## Calculated density, volume per atom and lattice parameter c of crystals of space group P2_1 that contain phosphorus

The table lists the calculated density, volume per atom and lattice parameter c of 9 crystals of space group P2_1 that contain phosphorus, obtained at the r2SCAN level with VASP. The average atomic mass came from the formula alone, not from the calculations.

| crystal | density (g/cm³) | volume per atom (Å³) | c (Å) | mean atomic mass (u) |
|---|---|---|---|---|
| Cu3PS4 | 4.082 | 17.8 | 7.1046 | 43.73 |
| Pt2Sb2PCl | 9.319 | 20.8 | 6.4184 | 116.68 |
| Pd2Sb2PCl | 6.970 | 20.8 | 6.3407 | 87.13 |
| W2Mo2BP | 11.846 | 14.0 | 6.2988 | 100.23 |
| Ni2Sb2PCl | 6.532 | 18.1 | 6.1185 | 71.22 |
| SiGeP2O | 3.096 | 19.2 | 6.0458 | 35.73 |
| Na2PHO4 | 2.639 | 11.2 | 5.4320 | 17.74 |
| Si2PN3 | 3.302 | 10.8 | 5.1977 | 21.53 |
| GaRu2P | 9.143 | 13.7 | 4.8419 | 75.71 |

Crystals with a larger volume per atom mostly had a larger lattice parameter c as well. The tendency did not hold for Pd2Sb2PCl and Cu3PS4. Although Pd2Sb2PCl had the larger volume per atom, 20.8 Å³ against 17.8 Å³, its lattice parameter c was smaller (6.3407 Å against 7.1046 Å). The largest lattice parameter c belonged to Cu3PS4 (7.1046 Å), the smallest to GaRu2P (4.8419 Å).